Below you will find 15 films that contain sulfur, each with its surface energy and mean nearest-neighbour distance as calculated in the chgnet package with CHGNet 0.3.0.

```
crystal	crystal structure	film	surface energy (J/m²)	mean nearest-neighbour distance (Å)
CoS2(001)	Pa-3	10.8 Å	0.47	2.18
NaCu4S4(11-20)	P-3m1	3.8 Å	0.23	2.21
NaCrSeS(11-20)	R3m	7.4 Å	0.35	2.48
Zn2SeS(11-20)	R3m	3.9 Å	0.25	2.31
CoSbS(100)	Pmn2_1	9.0 Å	0.62	2.26
GaAuTeS(11-20)	R3m	8.5 Å	-0.13	2.40
K2S(111)	antifluorite	4.3 Å	0.12	3.29
CeAsS(100)	P4/nmm	5.9 Å	0.68	2.70
Ca2Zn2SeS3(11-20)	P3m1	6.3 Å	0.31	2.45
MgCdHg3S5(100)	Imm2	6.2 Å	0.18	2.50
GaMo4S8(001)	F-43m	14.7 Å	0.25	2.33
Hf2S3O(001)	P2_1	19.7 Å	0.56	2.26
V4GaS8(001)	F-43m	4.8 Å	0.15	2.27
Cd2Hg2SeS3(11-20)	P3m1	6.4 Å	0.12	2.53
ScS(110)	rock salt	3.6 Å	0.63	2.52
```

In this table the surface energy and the mean nearest-neighbour distance show no clear relation to each other.